Below are the formation energy and lattice parameter a of 9 crystals of space group P3m1 that contain antimony. Each value comes from a PW91 calculation carried out in SIESTA 5.4.2.

| crystal | formation energy (eV/atom) | a (Å) |
|---|---|---|
| InBSbAs | 0.21 | 4.0304 |
| AlInSbAs | −0.26 | 4.3957 |
| Al2InSb2As | −0.22 | 4.3970 |
| Cu2AgSb | 0.19 | 4.4285 |
| AlIn2Sb2P | −0.17 | 4.4533 |
| GaIn2Sb2P | −0.15 | 4.4552 |
| AlGaBiSb | −0.07 | 4.4773 |
| ScGaSb2 | −0.29 | 4.4946 |
| AlGaInSb3 | −0.16 | 4.5122 |

For these crystals, there is no evident connection between the formation energy and the lattice parameter a.